So far, 6 crystals of three elements have been calculated with r2SCAN+D3(BJ) in the unnamed code, and their band gap and electronic permittivity are listed in the table. Relaxation of the structures had been done with PBEsol before this step. Unlike the other columns, the mean atomic mass comes from the formula and not from the calculations.

```
crystal           band gap (eV)  electronic relative permittivity  mean atomic mass (u)
Sc3InN4 (R-3m)            1.044                               8.7                 38.21
Si5GeN8 (I-4)             4.232                               4.5                 23.22
Na6CdBr8 (Fm-3m)          4.074                               2.8                 59.31
Ge2SiN4 (I-42d)           3.107                               5.0                 32.77
SiGe5N8 (I-4)             2.737                               5.2                 35.95
Li6CdBr8 (Fm-3m)          3.937                               3.4                 52.89
```

The highest electronic permittivity in the table belongs to Sc3InN4, at 8.7, and the lowest to Na6CdBr8, at 2.8. With some exceptions, the crystals whose electronic permittivity is higher show a smaller band gap. For Si5GeN8 and Na6CdBr8, things go the other way: Si5GeN8 leads in electronic permittivity with 4.5 against 2.8, but its band gap is larger, at 4.232 eV compared with 4.074 eV.